The table below lists the minimum direct gap and ionisation energy of 6 single layers. All values were calculated with HSE03 in VASP. The crystal structures used here had been relaxed beforehand with r2SCAN.

| crystal | minimum direct gap (eV) | ionisation energy (eV) |
|---|---|---|
| SnSeS | 1.730 | 6.619 |
| Hf2Se3S | 1.317 | 6.120 |
| ZrSeS | 1.433 | 6.392 |
| GeSeS | 0.844 | 6.176 |
| PbO | 3.540 | 5.319 |
| PtSnSe2S2 | 2.137 | 6.529 |

The ionisation energy ranged from 5.319 eV for PbO to 6.619 eV for SnSeS. I looked for a link between ionisation energy and minimum direct gap but found none that was clear in these data.